Computed values of maximum atomic spin moment and Fermi velocity for crystals of the Cu3Au type

Calculated values of the maximum atomic spin moment and Fermi velocity are given below for 13 crystals of the Cu3Au type. They were obtained with r2SCAN, using the unnamed plane-wave code.

```
crystal  max. spin moment of an atom (μB)  mean Fermi velocity (×10⁵ m/s)
GdPt3                                7.01                             4.3
GdIr3                                6.98                             4.4
MnPd3                                4.18                             4.0
MnZn3                                3.58                             6.6
MnFe3                                3.57                             4.2
MnCo3                                3.51                             3.3
FeCu3                                3.03                             2.2
VAu3                                 2.86                             3.4
Co3Rh                                2.09                             4.3
CoAu3                                2.06                             7.8
MnBe3                                1.67                             5.0
AgRu3                                1.26                             5.0
TiCu3                                0.97                             2.7
```

Within this set of crystals, the Fermi velocity shows no evident dependence on the maximum atomic spin moment.